## Films that contain zinc: surface energy, band gap and mean nearest-neighbour distance

All values in the table were calculated with r2SCAN using the unnamed plane-wave code. They cover the surface energy, band gap and mean nearest-neighbour distance of 11 films that contain zinc.

```
crystal	crystal structure	film	surface energy (J/m²)	band gap (eV)	mean nearest-neighbour distance (Å)
ZnInAsTe(11-20)	R3m	8.6 Å	0.446	1.4	2.52
Zn2SeS(11-20)	P3m1	3.9 Å	0.350	3.4	2.29
ZnBeTe2(110)	I-42d	8.3 Å	0.367	2.4	2.46
MgZnSe2(11-20)	P3m1	6.2 Å	0.452	3.1	2.43
ZnMoO4(001)	P2/c	9.7 Å	0.833	3.1	1.81
Mg2Zn2HgSe5(100)	I-4m2	6.2 Å	0.443	1.8	2.48
Mg2ZnSi2(001)	P2/c	16.7 Å	0.766	0.0	2.56
MgZn4SeS4(11-20)	R3m	3.9 Å	0.421	3.2	2.26
CaZnNiP2(100)	I-4m2	7.7 Å	0.868	0.0	2.39
ZnO(110)	P4_2/mnm	9.8 Å	1.131	1.5	1.90
Y2ZnPt(110)	P4/mmm	10.1 Å	1.151	0.0	2.91
```

Of all entries, the surface energy is highest for Y2ZnPt(110), at 1.151 J/m², and lowest for Zn2SeS(11-20), at 0.350 J/m². A larger band gap mostly goes with a lower surface energy. The trend does not hold for ZnMoO4(001) compared with ZnInAsTe(11-20). With a band gap of 3.1 eV against 1.4 eV, ZnMoO4(001) still has the higher surface energy, 0.833 J/m² against 0.446 J/m². The 4 crystals that contain selenium have a mean surface energy of 0.416 J/m². For the others, the mean is 0.795 J/m².